The table below lists the formation energy and maximum atomic spin moment of 18 crystals of space group P-1 that contain fluorine, as I calculated them with PBE+U in VASP 6.6.1.

```
crystal       formation energy (eV/atom)  max. spin moment of an atom (μB)
KZr2NiF11                         −3.637                               1.9
Ba2VMn2F12                        −3.438                               4.6
Ca2VCuF10                         −3.314                               1.0
Ba2VNi2F12                        −3.233                               1.8
Sr2Mn7F18                         −3.207                               4.7
NaLiCrF5                          −3.127                               2.9
Sr2Mn2Zn5F18                      −3.020                               4.7
Rb2VInF6                          −2.925                               1.9
Sr2Fe7F18                         −2.922                               3.8
Sr2Zn5Ni2F18                      −2.883                               1.8
Cs2RbCoF6                         −2.768                               3.3
K3NiF6                            −2.662                               2.3
Rb3NiF6                           −2.639                               2.3
Cs3NiF6                           −2.635                               2.3
RbMnCuF6                          −2.577                               3.8
KMnCuF6                           −2.563                               3.8
NaNiOF2                           −1.897                               2.1
FeCu3Ag4F12                       −1.707                               4.4
```

I see no clear relation between the maximum atomic spin moment and the formation energy in this table. Separating out the 5 crystals that contain manganese gives a mean maximum atomic spin moment of 4.3 μB for them and 2.4 μB for the rest.